Here are lattice parameter b and volume per atom for 11 crystals of space group Pm that contain sulfur. The calculations used PBE+D3(BJ) and were carried out in VASP. The mean atomic mass is not a result of the calculations. It follows from the formula.

```
crystal      mean atomic mass (u)  b (Å)  volume per atom (Å³)
Zr2WMoS8                       60   3.30                18.956
Zr3HfSe6S2                     83   3.71                23.732
YTaSe5S                        87   3.61                22.219
VMo3Se2S6                      57   3.18                17.603
NbMo3Se2S6                     61   3.22                18.154
ReMo3Se3S5                     73   3.19                18.082
TaNbPt2Se7S                   104   3.55                20.440
TaW3Se6S2                     106   3.28                19.512
TaMo3Se2S6                     68   3.22                18.243
Sb8Se5S7                       80   3.90                24.697
W2Mo2Se5S3                     88   3.23                18.908
```

A larger lattice parameter b tends to go with a larger volume per atom. Compare Zr2WMoS8 with TaW3Se6S2. The lattice parameter b of Zr2WMoS8, 3.30 Å, is larger than the 3.28 Å of TaW3Se6S2. The volume per atom of Zr2WMoS8, 18.956 Å³, is smaller than the 19.512 Å³ of TaW3Se6S2. This goes against the tendency.

The 6 crystals that contain molybdenum have a mean lattice parameter b of 3.22 Å. The others have a mean of 3.61 Å. The lattice parameter b ranges from 3.18 Å for VMo3Se2S6 to 3.90 Å for Sb8Se5S7.